Table of change in volume per atom, distance to the site's neighbours and density of states near the Fermi level for zinc-doped crystals

Here are 6 zinc-doped crystals with their change in volume per atom, distance to the site's neighbours and density of states near the Fermi level. The values were calculated with HSE12s, using the unnamed code.

| crystal | crystal structure | defect | change in volume (%) | mean distance to neighbours (Å) | DOS within 0.4 eV of the Fermi level (states/eV per atom) |
|---|---|---|---|---|---|
| Ti3In | P6_3/mmc | Zn-doped, cell of 24 atoms | -1.304 | 2.880 | 0.8 |
| Ag | P6_3/mmc | Zn-doped, cell of 36 atoms | -0.526 | 2.906 | 0.2 |
| Al3Cu2 | P-3m1 | Zn-doped, cell of 30 atoms | -0.028 | 2.524 | 0.2 |
| BaMgAgGe2 | I-4m2 | Zn-doped, cell of 45 atoms | 0.321 | 2.761 | 0.2 |
| CuRh2Si | Heusler | Zn-doped, cell of 32 atoms | 0.331 | 2.508 | 0.2 |
| Al2Pt | antifluorite | Zn-doped, cell of 24 atoms | 0.509 | 2.618 | 0.3 |

- Of the crystals in the table, Zn-doped Al2Pt has the largest change in volume per atom (0.509 %) and Zn-doped Ti3In the smallest change in volume per atom (-1.304 %).
- The change in volume per atom and the distance to the site's neighbours mostly move in opposite directions here, with a larger change in volume per atom usually meaning a smaller distance to the site's neighbours.
- The tendency does not hold for Zn-doped Ag and Zn-doped Ti3In. Although Zn-doped Ag has a larger change in volume per atom (-0.526 % against -1.304 %), its distance to the site's neighbours (2.906 Å) is larger than that of Zn-doped Ti3In (2.880 Å).